Crystals of space group Pmm2 compared by mean nearest-neighbour distance, maximum zone-centre phonon frequency without LO shift and minimum optical phonon frequency

I calculated the mean nearest-neighbour distance, maximum zone-centre phonon frequency without LO shift and minimum optical phonon frequency for 12 crystals of space group Pmm2 with PET-OMAD-S, using UPET 0.3.1, and put the results in the table below.

```
crystal,mean nearest-neighbour distance (Å),"max. phonon at Γ, no LO shift (cm⁻¹)",min. optical phonon at Γ (cm⁻¹)
BaCaPI,2.90,285.98,19.6
AlGaIn2Sb4,2.71,295.90,42.5
VWGe2,2.54,341.46,106.1
Zr3Ti5Si8,2.64,394.62,-92.3
Si5Sn3,2.47,439.11,46.2
Ti2WMoSi4,2.60,446.47,124.0
HfTa2NbC4,2.22,672.25,91.9
HfSi3Ge3C,2.17,680.31,36.1
Ba2VGaO6,2.03,699.85,-358.6
HfTi3C2N2,2.14,700.16,164.6
Si3Ge3PbC,2.18,743.48,71.5
TiWO5,1.83,952.92,-61.8
```

There is a general tendency for the maximum zone-centre phonon frequency without LO shift to be lower where the mean nearest-neighbour distance is larger, with some exceptions. One exception is Si3Ge3PbC compared with Ba2VGaO6: the mean nearest-neighbour distance of Si3Ge3PbC is larger (2.18 Å against 2.03 Å), but its maximum zone-centre phonon frequency without LO shift is higher, at 743.48 cm⁻¹ against 699.85 cm⁻¹. The largest mean nearest-neighbour distance here belongs to BaCaPI, at 2.90 Å. The smallest mean nearest-neighbour distance belongs to TiWO5, at 1.83 Å. The phonon frequencies are listed as usual, with imaginary ones given as negative numbers. A negative value therefore means the structure isn't stable in this form.